## Minimum direct gaps across crystals of four elements

Here we turn to 10 crystals of four elements. Their minimum direct gaps, as calculated with PBEsol in VASP, are listed in the table that follows. The geometries entering these calculations come from a prior relaxation with PBE. Unlike the other columns, the mean atomic mass is not calculated but simply read off from the formula.

```json
[
  {"crystal": "CsLiCrO4", "structure": "F-43m", "minimum direct gap (eV)": 2.9, "mean atomic mass (u)": 36.55},
  {"crystal": "Li2ZrWO6", "structure": "R3", "minimum direct gap (eV)": 3.1, "mean atomic mass (u)": 38.49},
  {"crystal": "MgZnCdO3", "structure": "P3m1", "minimum direct gap (eV)": 0.4, "mean atomic mass (u)": 41.68},
  {"crystal": "Na4Zn4AsP3", "structure": "P-43m", "minimum direct gap (eV)": 0.2, "mean atomic mass (u)": 43.44},
  {"crystal": "Zn2Ga2CdO6", "structure": "R3m", "minimum direct gap (eV)": 0.3, "mean atomic mass (u)": 43.51},
  {"crystal": "ScGa2InN4", "structure": "R3m", "minimum direct gap (eV)": 1.5, "mean atomic mass (u)": 44.41},
  {"crystal": "Zr2HfTiS8", "structure": "P-4m2", "minimum direct gap (eV)": 0.3, "mean atomic mass (u)": 55.44},
  {"crystal": "Lu2TaPO8", "structure": "Cm", "minimum direct gap (eV)": 3.3, "mean atomic mass (u)": 57.49},
  {"crystal": "Cs2Ge2I3Br3", "structure": "Pmmm", "minimum direct gap (eV)": 0.5, "mean atomic mass (u)": 103.15},
  {"crystal": "Au2BiSbS4", "structure": "Cc", "minimum direct gap (eV)": 1.6, "mean atomic mass (u)": 106.61}
]
```

Comparing the mean atomic mass with the minimum direct gap, we find no clear pattern connecting the two for these crystals. In the table, Lu2TaPO8 has the largest minimum direct gap and Na4Zn4AsP3 the smallest, with values of 3.3 eV and 0.2 eV respectively. The 3 crystals that contain zinc have a mean minimum direct gap of 0.3 eV, while the remaining ones average 1.9 eV.